## Computed densities of states near the Fermi level of crystals of four elements

We calculated the densities of states near the Fermi level of 12 crystals of four elements with revTPSS, using VASP, and collected the results in the table below. All calculations start from structures relaxed with PBEsol. Unlike the other columns, the mean atomic mass is simply worked out from the formula.

| crystal | structure | DOS within 0.2 eV of the Fermi level (states/eV per atom) | mean atomic mass (u) |
|---|---|---|---|
| AlB3As2N2 | R3m | 0.039 | 29.66 |
| ScAlIn2O6 | P4/mmm | 0.321 | 39.76 |
| RbInCu2O4 | Amm2 | 0.496 | 48.92 |
| Co2NiSiGe | P3m1 | 0.762 | 55.45 |
| HfNbSn2O6 | P4/mmm | 0.326 | 60.48 |
| ZrHfCo4Si4 | Cmmm | 0.469 | 61.78 |
| In2Fe2SeC | P4mm | 0.490 | 72.05 |
| NiPd2PtSi4 | Pm | 0.261 | 72.37 |
| GaInSbN | Pm | 0.204 | 80.08 |
| NiPtIr2Si4 | Pm | 0.180 | 93.82 |
| Ni3CuSn2Bi | Cm | 0.501 | 98.00 |
| ZrHfCr2W2 | Imm2 | 0.536 | 123.56 |

The density of states near the Fermi level is highest for Co2NiSiGe (0.762 states/eV per atom) and lowest for AlB3As2N2 (0.039 states/eV per atom). In this table there is no clear relation between the density of states near the Fermi level and the mean atomic mass. A good pair to compare is RbInCu2O4 and Ni3CuSn2Bi. Their densities of states near the Fermi level are close, at 0.496 states/eV per atom and 0.501 states/eV per atom, while their mean atomic masses are well apart, at 48.92 u and 98.00 u.